Below are the density of states near the Fermi level, net spin moment per atom and degree of spin polarisation near the Fermi level of 16 crystals that contain rhodium. All values were calculated with LAK in VASP. All structures used here had first been relaxed with PBEsol.

| crystal | structure | DOS within 0.2 eV of the Fermi level (states/eV per atom) | net moment per atom (μB) | degree of spin polarisation (%) |
|---|---|---|---|---|
| TiMnRh2 | Heusler | 0.251 | 1.23 | 33.73 |
| AlCoRh | P3m1 | 0.496 | 0.66 | 15.53 |
| GdIn5Rh | P4/mmm | 0.268 | 1.01 | 3.46 |
| SmIn5Rh | P4/mmm | 0.768 | 0.82 | 61.81 |
| FeRhGe | P-62m | 0.490 | 1.02 | 64.76 |
| AlCoNiRh | I-4m2 | 0.636 | 0.73 | 59.63 |
| MnRh2Sn | Heusler | 0.246 | 1.26 | 76.76 |
| Sr2RhO4 | I4/mmm | 0.299 | 0.15 | 89.78 |
| MnRh2Ge | Heusler | 0.251 | 1.26 | 86.87 |
| TiAlCoRh | Pmmm | 0.306 | 0.25 | 86.45 |
| AlFePtRh | Pmmm | 0.572 | 1.01 | 69.28 |
| FeNiPdRh | Pmmm | 0.396 | 1.34 | 28.85 |
| Co3Rh | R-3m | 0.817 | 1.62 | 66.43 |
| LuMnRh2 | Heusler | 0.355 | 1.11 | 29.50 |
| MnGaRh2 | Heusler | 0.498 | 1.12 | 54.30 |
| FeCoPdRh | Pmmm | 0.552 | 1.59 | 46.52 |

The highest density of states near the Fermi level belongs to Co3Rh, at 0.817 states/eV per atom, while MnRh2Sn has the lowest, at 0.246 states/eV per atom. The density of states near the Fermi level does not follow the degree of spin polarisation near the Fermi level in any clear way for these crystals.